**Table of ionisation energy, minimum direct gap, electron affinity and mean nearest-neighbour distance for films that contain phosphorus**

This table holds calculated values for 17 films that contain phosphorus. It gives their ionisation energy, minimum direct gap, electron affinity and mean nearest-neighbour distance. PBEsol in VASP 6.6.1 was used.

| crystal | crystal structure | film | ionisation energy (eV) | minimum direct gap (eV) | electron affinity (eV) | mean nearest-neighbour distance (Å) |
|---|---|---|---|---|---|---|
| Li3AgPCl(11-20) | R3m | 7.1 Å | 4.440 | 1.855 | 2.7 | 2.405 |
| Mg3P2(11-20) | P-3m1 | 6.2 Å | 4.661 | 0.660 | 4.0 | 2.551 |
| Ga3SbAsP(010) | Imm2 | 4.1 Å | 4.758 | 0.838 | 3.9 | 2.391 |
| Ga2InSbP2(11-20) | P3m1 | 8.1 Å | 4.871 | 1.098 | 4.1 | 2.442 |
| ZnGeAsP(11-20) | R3m | 7.8 Å | 5.080 | 0.696 | 4.7 | 2.312 |
| Al2Ga2SbAsP2(010) | Cm | 10.0 Å | 5.099 | 0.929 | 4.5 | 2.394 |
| Ag3SnP7(010) | P2_1/m | 16.5 Å | 5.107 | 0.262 | 4.9 | 2.281 |
| InBAsP(100) | Pmn2_1 | 5.5 Å | 5.124 | 0.548 | 4.8 | 2.114 |
| AlGaAsP(010) | Pmc2_1 | 20.4 Å | 5.161 | 1.167 | 4.2 | 2.380 |
| Ga2InAsP2(010) | Cm | 8.0 Å | 5.205 | 1.231 | 4.1 | 2.385 |
| Ga2InAs2P(100) | Imm2 | 4.0 Å | 5.248 | 1.413 | 3.8 | 2.385 |
| In2PN(11-20) | P3m1 | 7.6 Å | 5.265 | 0.683 | 4.6 | 2.205 |
| OsP2(010) | Pnnm | 17.7 Å | 5.488 | 0.658 | 4.9 | 2.258 |
| AlGa5P6(010) | Cm | 5.8 Å | 5.498 | 0.436 | 5.2 | 2.335 |
| Al2InAs2P(010) | Cm | 4.1 Å | 5.578 | 1.903 | 3.7 | 2.380 |
| Al3Ga2AsP4(11-20) | R3m | 3.9 Å | 5.760 | 2.076 | 3.8 | 2.304 |
| BiPO4(001) | Cmcm | 14.4 Å | 7.272 | 3.792 | 3.5 | 1.678 |

The electron affinity is largest for AlGa5P6(010) (5.2 eV) and smallest for Li3AgPCl(11-20) (2.7 eV). The minimum direct gap and the electron affinity tend to move in opposite directions. A larger minimum direct gap mostly goes with a smaller electron affinity. Al2Ga2SbAsP2(010) is an exception. Its minimum direct gap is larger than that of Mg3P2(11-20) (0.929 eV against 0.660 eV). But its electron affinity is larger: 4.5 eV against 4.0 eV.